The table below lists volume per atom, shear modulus, minimum optical phonon frequency and maximum zone-centre phonon frequency without LO shift for 6 crystals that contain oxygen. All values were calculated with PET-OMat-S in UPET.

```
crystal     structure  volume per atom (Å³)  shear modulus (GPa)  min. optical phonon at Γ (cm⁻¹)  max. phonon at Γ, no LO shift (cm⁻¹)
RbLaV2O6        Fm-3m                 12.10                 76.5                             −604                                745.91
Cu2PbO3          Cmmm                 14.04                 37.4                             −130                                547.07
Sr3Mn2O8         R-3m                 14.23                 32.2                              −70                                842.78
La2MnSnO6        C2/m                 13.95                 45.5                               38                                608.16
GaIn2Cu3O6       C2/m                 13.22                 45.1                               71                                646.79
ZrGeO4           Cmmm                 11.46                 97.3                              100                                753.48
```

The shear modulus of ZrGeO4 is the highest in the set (97.3 GPa). The shear modulus of Sr3Mn2O8 is the lowest (32.2 GPa). Sorting by volume per atom roughly reverses the order by shear modulus. A larger volume per atom mostly means a lower shear modulus. La2MnSnO6 and GaIn2Cu3O6 go against this. La2MnSnO6 has the larger volume per atom (13.95 Å³ against 13.22 Å³), yet its shear modulus is higher: 45.5 GPa against 45.1 GPa. Some frequencies in the table may be negative. These stand for imaginary modes, and the structure is then not stable in this form.